The table below lists the calculated Fermi velocity and volume per atom of 14 crystals that contain silver, obtained with PBEsol in the unnamed plane-wave code.

```
crystal      structure  mean Fermi velocity (×10⁵ m/s)  volume per atom (Å³)
In2Ag        CdI2 type                            10.8                 21.83
Ag2Au     antifluorite                            10.8                 20.34
Hf2Ag           I4/mmm                             4.7                 19.92
In2CuAg           Pmmm                            10.4                 18.34
Cu2AgBi          F-43m                             7.6                 17.28
AgMo            P4/mmm                             5.9                 15.71
AgMo3       Cu3Au type                             6.3                 15.37
AgIr           WC type                             3.3                 15.22
AgPt2Ru           P3m1                             3.2                 15.01
CuAgRu            P3m1                             3.9                 13.85
Cu2AgRu           P3m1                             4.2                 13.34
CoCuAgMo         F-43m                             1.9                 13.24
CuAgN            P-6m2                             5.3                 13.15
NiCu2Ag             Cm                             5.0                 12.43
```

Reading down the column, In2Ag has the largest volume per atom, 21.83 Å³, and NiCu2Ag the smallest, 12.43 Å³. Volume per atom and Fermi velocity tend to move together here, a larger volume per atom mostly coming with a higher Fermi velocity. Compare AgIr with CuAgN. With 15.22 Å³ against 13.15 Å³, AgIr has the larger volume per atom, and still its Fermi velocity is lower: 3.3 ×10⁵ m/s against 5.3 ×10⁵ m/s.